We calculated the band gap, elastic constant C12 and lattice parameter a of 13 crystals with the zinc-blende structure with LAK, using VASP, and collected the results in the table.

```
crystal,band gap (eV),C12 (GPa),a (Å)
AlSb,1.7,36.26,6.27
SiSn,1.0,39.39,6.10
HgS,0.0,47.63,6.05
InP,1.3,52.41,5.98
CdS,1.7,52.88,5.97
SiGe,1.2,47.46,5.62
GaP,2.3,53.64,5.52
AlP,2.4,64.32,5.50
HfC,0.8,147.39,5.06
BAs,1.7,60.14,4.83
BP,1.8,66.52,4.55
SiC,2.2,120.52,4.37
BN,5.5,164.05,3.63
```

The highest elastic constant C12 in the table belongs to BN (164.05 GPa), the lowest to AlSb (36.26 GPa). Where the lattice parameter a is larger, the elastic constant C12 is usually lower. Not every pair follows this. For InP and SiGe the lattice parameter a is 5.98 Å and 5.62 Å, and the elastic constant C12 is 52.41 GPa and 47.46 GPa, so InP has the larger lattice parameter a but the higher elastic constant C12.